This table reports calculated formation energy, effective electron mass and minimum direct gap for 15 crystals that contain gallium. The calculations were made with PBEsol in Quantum ESPRESSO 7.5. I obtained the mean atomic mass from the formula, not from the calculations.

| crystal | mean atomic mass (u) | formation energy (eV/atom) | electron mass (mₑ) | minimum direct gap (eV) |
|---|---|---|---|---|
| Ga3P2N (Cmc2_1) | 48 | -0.3841 | 0.35 | 1.66 |
| Al4GaInP6 (P3m1) | 40 | -0.4720 | 0.34 | 1.41 |
| GaInS3 (R32) | 56 | -0.5650 | 0.07 | 0.59 |
| Ga2BN3 (R3) | 32 | -0.5968 | 0.33 | 2.59 |
| AlGa4InN6 (Cm) | 42 | -0.6259 | 0.17 | 1.40 |
| Al2GaIn2N5 (R3m) | 42 | -0.6330 | 0.13 | 0.71 |
| GaB2N3 (Imm2) | 22 | -0.9123 | 0.41 | 3.06 |
| ScAlGa2S6 (R3) | 40 | -1.0212 | 0.52 | 1.60 |
| ScAl3Ga4N8 (Pm) | 32 | -1.0476 | 0.25 | 2.72 |
| ScGaN2 (P2/m) | 36 | -1.1123 | 0.35 | 1.09 |
| GaPO4 (Pnma) | 27 | -2.1573 | 0.42 | 3.87 |
| SrGa2O4 (Cc) | 42 | -2.2765 | 0.35 | 2.94 |
| Sc2GaInO6 (P-3m1) | 37 | -2.5363 | 0.29 | 2.19 |
| ScGaO3 (Pnma) | 33 | -2.7495 | 0.57 | 4.38 |
| YGaO3 (R3c) | 41 | -2.7768 | 0.46 | 3.96 |

As a tendency, the minimum direct gap and the effective electron mass rise together: the crystals whose minimum direct gap is larger are mostly those whose effective electron mass is larger. ScAl3Ga4N8 does not fit this tendency: its minimum direct gap is larger than that of ScGaN2 (2.72 eV against 1.09 eV), yet its effective electron mass is smaller (0.25 mₑ against 0.35 mₑ). Crystals that contain indium, of which there are 5, average 0.20 mₑ in effective electron mass, while the others average 0.40 mₑ. At 0.57 mₑ, the effective electron mass of ScGaO3 is the largest in the set. The smallest effective electron mass belongs to GaInS3, with 0.07 mₑ.